Films with (111) faces: calculated work function and mean nearest-neighbour distance

This table gathers calculated values of the work function and mean nearest-neighbour distance for 9 films with (111) faces. All of them come from PBE calculations run in VASP.

| crystal | crystal structure | film | work function (eV) | mean nearest-neighbour distance (Å) |
|---|---|---|---|---|
| CoSi2(111) | fluorite | 9.3 Å | 5.2 | 2.3075 |
| AlNi6Pt(111) | – | 8 Å, Al at the surface | 5.0 | 2.5200 |
| Fe4Ni(111) | – | 8 Å, Ni at the surface | 4.4 | 2.3918 |
| Mo(111) | bcc | 3.6 Å | 4.1 | 2.4997 |
| MgCd3(111) | – | 10 Å, Cd at the surface | 3.9 | 3.1433 |
| In(111) | fcc | 8.3 Å | 3.8 | 3.3462 |
| GaInAu(111) | – | 7 Å, In at the surface | 3.8 | 2.7194 |
| La3In(111) | – | 9 Å, In at the surface | 3.1 | 3.4429 |
| Sr3Ca(111) | – | 14 Å, Ca at the surface | 2.6 | 4.0556 |

The largest work function in this set belongs to CoSi2(111) (5.2 eV), and the smallest work function belongs to Sr3Ca(111) (2.6 eV). As a broad tendency, the crystals with a larger mean nearest-neighbour distance are the ones with a smaller work function, though not in every case. Not every pair fits the tendency. The mean nearest-neighbour distance of AlNi6Pt(111) (2.5200 Å) is larger than that of Fe4Ni(111) (2.3918 Å), but the work function of AlNi6Pt(111), 5.0 eV, is larger than the 4.4 eV found for Fe4Ni(111).